**Lattice parameter c and formation energy of crystals of space group Pmn2_1 that contain sulfur from calculation**

The lattice parameter c and formation energy shown in the table for 13 crystals of space group Pmn2_1 that contain sulfur are not measured but computed, using SevenNet-l3i5 as implemented in SevenNet 0.13.0.

```
crystal    c (Å)  formation energy (eV/atom)
Ca2Zr2SO5  5.743                      -2.948
Li2ZnSiS4  6.240                      -1.018
HgSO4      4.985                      -1.006
CuSO4      4.884                      -0.993
Mg2GaAgS4  6.538                      -0.968
Zn2SeS     6.499                      -0.750
Zn2GaAgS4  6.422                      -0.654
MnCdS2     6.682                      -0.600
GaCd2AgS4  6.709                      -0.583
ZnAg2SiS4  6.514                      -0.493
Cu2HgSiS4  6.300                      -0.396
FeTeS      5.761                      -0.289
CuAgAs2S2  5.685                      -0.122
```

In this table, the formation energy and the lattice parameter c show no clear relation to each other.